### Table of effective electron mass, birefringence and static permittivity for crystals of space group R3m that contain sulfur

Listed below are the effective electron mass, birefringence and static permittivity of 9 crystals of space group R3m that contain sulfur. All values were calculated with r2SCAN in the unnamed plane-wave code.

| crystal | electron mass (mₑ) | birefringence, extraordinary less ordinary index | static relative permittivity |
|---|---|---|---|
| Na3TaSe3S | 2.16 | -0.021 | 3.2 |
| LiCSN | 1.23 | 0.321 | 3.9 |
| Be4CdSe2S3 | 0.54 | 0.073 | 8.1 |
| ZnBeS2 | 0.40 | 0.029 | 8.0 |
| ZnBe3SeS3 | 0.39 | 0.020 | 7.9 |
| Mg4CdSe2S3 | 0.26 | -0.002 | 7.0 |
| Mg2SeS | 0.25 | 0.009 | 6.5 |
| ZnS | 0.20 | 0.010 | 8.5 |
| Zn2SeS | 0.17 | 0.009 | 9.0 |

Among these crystals, Na3TaSe3S has the largest effective electron mass, at 2.16 mₑ, and Zn2SeS the smallest effective electron mass, at 0.17 mₑ. Crystals with a larger effective electron mass tend to have a lower static permittivity. Be4CdSe2S3 runs against this tendency: its effective electron mass is larger than that of Mg2SeS (0.54 mₑ vs. 0.25 mₑ), but its static permittivity is higher (8.1 vs. 6.5). The 4 crystals that contain zinc have a mean effective electron mass of 0.29 mₑ, the others one of 0.89 mₑ.